Scope: 7 sheets that contain selenium. Quantities: effective electron mass and band gap. Method: LDA, run in SIESTA. Before these calculations, all structures had been relaxed with r2SCAN.

| crystal | electron mass (mₑ) | band gap (eV) |
|---|---|---|
| Bi6Te4Se4S | 0.095 | 0.838 |
| Sb6Te4Se4S | 0.103 | 0.602 |
| As6Te4Se4S | 0.104 | 0.810 |
| Ga6Se5S | 0.163 | 1.905 |
| In6Se5S | 0.182 | 1.438 |
| Ga2SeS | 0.187 | 2.157 |
| Ga4TeSeS2 | 0.197 | 1.525 |

The band gap and the effective electron mass tend to rise together. Where the band gap is larger, the effective electron mass is mostly larger. Compare Bi6Te4Se4S and Sb6Te4Se4S. The band gap is 0.838 eV for Bi6Te4Se4S and 0.602 eV for Sb6Te4Se4S, and the effective electron mass is 0.095 mₑ for Bi6Te4Se4S and 0.103 mₑ for Sb6Te4Se4S. The crystal with the larger band gap thus has the smaller effective electron mass, against the tendency. For the 3 crystals that contain gallium, the mean effective electron mass is 0.182 mₑ, compared with 0.121 mₑ for the others.